Young's modulus and density in crystals that contain hafnium

The table below lists the Young's modulus and density of 14 crystals that contain hafnium, all calculated with SevenNet-l3i5+D3(BJ) in SevenNet.

| crystal | structure | Young's modulus (GPa) | density (g/cm³) |
|---|---|---|---|
| ZrHfSiGeO8 | I-4m2 | 233 | 6.039 |
| Hf2SiGeO8 | I-4m2 | 247 | 7.203 |
| Hf3TiS8 | P2/m | 75 | 5.586 |
| HfTiI8 | P2 | 17 | 5.487 |
| HfZn4SiO8 | I-4 | 79 | 5.588 |
| HfTiF8 | P2 | 23 | 4.304 |
| HfSiC2 | P6_3mc | 140 | 7.216 |
| HfTiCl8 | P2 | 20 | 3.272 |
| HfTiS4 | P-3m1 | 77 | 4.932 |
| HfTiSi2N4O2 | P1 | 148 | 4.586 |
| HfTiBr8 | P2 | 14 | 4.679 |
| HfZn2SnO6 | R3 | 187 | 7.498 |
| Zr3HfS8 | R-3m | 57 | 4.395 |
| RbHf2AlO6 | P4/mmm | 210 | 6.505 |

The density and the Young's modulus tend to rise together: most crystals with a higher density also have a higher Young's modulus. Not every pair follows this rule. With 5.586 g/cm³ against 4.586 g/cm³, Hf3TiS8 has a higher density than HfTiSi2N4O2, but its Young's modulus is lower: 75 GPa compared with 148 GPa. Little separates Hf2SiGeO8 and HfSiC2 in density (7.203 g/cm³ and 7.216 g/cm³), but their Young's modulus clearly differs, at 247 GPa and 140 GPa respectively.